This page lists the bulk modulus, elastic constant C33 and elastic constant C11 of 14 crystals of three elements. I calculated all values with PET-MAD-S 1.6 in UPET 0.3.1.

| crystal | bulk modulus (GPa) | C33 (GPa) | C11 (GPa) |
|---|---|---|---|
| AlGa4N5 (R3m) | 193 | 416 | 382.04 |
| Sc3InN4 (I4/mmm) | 189 | 339 | 350.96 |
| HfV4C3 (P6_3/mmc) | 189 | 358 | 277.12 |
| YSc4N5 (I4/m) | 179 | 375 | 382.38 |
| Al10WMo (P312) | 127 | 271 | 235.88 |
| ScHfH4 (R-3m) | 100 | 203 | 189.96 |
| ZrSiSe (P4/nmm) | 92 | 96 | 202.13 |
| MgAuAs (P6_3mc) | 77 | 108 | 111.31 |
| LiCu3Sn2 (P-3m1) | 71 | 141 | 86.71 |
| Al5GaAs6 (P31m) | 68 | 147 | 127.42 |
| GaCuSe2 (I-42d) | 64 | 86 | 86.89 |
| Cu2BrCl (P3m1) | 56 | 89 | 69.20 |
| GaAlSb2 (P3m1) | 51 | 109 | 93.85 |
| LiGaS2 (P3m1) | 43 | 65 | 84.10 |

Of all entries, AlGa4N5 has the highest bulk modulus, at 193 GPa, and LiGaS2 has the lowest, at 43 GPa. I see a general tendency for a higher bulk modulus to go with a higher elastic constant C11. LiCu3Sn2 does not fit the trend. Compared with GaAlSb2, its bulk modulus is higher (71 GPa against 51 GPa), while its elastic constant C11 is lower (86.71 GPa against 93.85 GPa).